### Table of rhodium-doped crystals with distance to the site's neighbours, change in volume per atom and substitution energy

For 10 rhodium-doped crystals I calculated the distance to the site's neighbours, change in volume per atom and substitution energy with r2SCAN, using VASP, and collected the results in the table below.

```
crystal    crystal structure                      defect  mean distance to neighbours (Å)  change in volume (%)  substitution energy (eV)
Si2N2O                Cmc2_1  Rh-doped, cell of 30 atoms                             1.94                  1.95                      7.91
SiC                   P6_3mc  Rh-doped, cell of 32 atoms                             2.01                  1.62                      4.28
HfO2                P4_2/nmc  Rh-doped, cell of 24 atoms                             1.99                  0.62                     10.19
FeCo2Si              Heusler  Rh-doped, cell of 32 atoms                             2.49                  1.48                     -0.01
ZrO2                  P2_1/c  Rh-doped, cell of 24 atoms                             2.16                 -0.75                      9.94
ZnS                   P6_3mc  Rh-doped, cell of 36 atoms                             2.38                  0.37                      2.57
TiN                rock salt  Rh-doped, cell of 32 atoms                             2.16                  0.58                      5.88
ZnO                 wurtzite  Rh-doped, cell of 36 atoms                             2.14                  1.32                      3.91
Cu2ZnSnS4                I-4  Rh-doped, cell of 32 atoms                             2.30                 -0.33                      1.16
CoSi2               fluorite  Rh-doped, cell of 24 atoms                             2.33                  1.14                      0.69
```

The largest distance to the site's neighbours in the table belongs to Rh-doped FeCo2Si (2.49 Å). The smallest belongs to Rh-doped Si2N2O (1.94 Å). Looking down the columns, crystals with a larger distance to the site's neighbours usually show a lower substitution energy.

Rh-doped ZrO2 and Rh-doped SiC go against the trend. The distance to the site's neighbours is larger for Rh-doped ZrO2 (2.16 Å versus 2.01 Å), but the substitution energy of Rh-doped ZrO2 (9.94 eV) is higher than that of Rh-doped SiC (4.28 eV). Although Rh-doped ZrO2 and Rh-doped ZnO nearly match in distance to the site's neighbours (2.16 Å, 2.14 Å), their substitution energy values of 9.94 eV and 3.91 eV are clearly apart. All defects here are neutral. Their energies refer to atoms exchanged with the pure elements.